Listed here are 9 sheets that contain selenium with their effective hole mass and energy above the bulk, each obtained from a PBE+D3(BJ) calculation in the unnamed code.

| crystal | form | hole mass (mₑ) | energy above the bulk (J/m²) |
|---|---|---|---|
| WMoSe4 | single layer | 0.547 | 0.572 |
| Mo3TeSeS4 | 3 layers | 1.348 | 0.591 |
| In2Se3 | single layer | 0.433 | 0.230 |
| MoSe2 | 3 layers | 0.933 | 0.583 |
| Sn3Se5S | 2 layers | 0.386 | 0.366 |
| SnSeS | 2 layers | 0.450 | 0.358 |
| WMoSe3S | single layer | 0.548 | 0.565 |
| Bi3SbTe5Se | 2 layers | 0.284 | 0.425 |
| ZrHf2Se4S2 | single layer | 0.181 | 0.417 |

Crystals with a higher energy above the bulk mostly have a larger effective hole mass as well, though not in every case. Against this trend, Bi3SbTe5Se has a higher energy above the bulk than SnSeS (0.425 J/m² and 0.358 J/m²), but its effective hole mass of 0.284 mₑ is smaller than the 0.450 mₑ of SnSeS.